# Band gaps of crystals of space group I2_12_12_1

Calculated with PBEsol+D3(BJ) in GPAW, the band gaps of 6 crystals of space group I2_12_12_1 are summarized in the following table. All calculations were performed on structures relaxed beforehand with r2SCAN. Mean atomic masses were taken from the formulas and are not results of the calculations.

```
crystal,band gap (eV),mean atomic mass (u)
Zn2HgTe3,0.000,119.0
MgSnSeC,0.252,58.5
ZnHg2Te3,0.000,141.6
ZnGeAsP,0.747,61.0
Cd2SeS,0.643,84.0
AlBAs2,0.811,46.9
```

Averaged over the 3 crystals that contain zinc, the band gap is 0.249 eV. The remaining ones average 0.569 eV. Across the table, mean atomic mass and band gap broadly move in opposite directions. Exceptions do occur. ZnGeAsP has a higher mean atomic mass than MgSnSeC (61.0 u against 58.5 u), yet its band gap is larger (0.747 eV against 0.252 eV).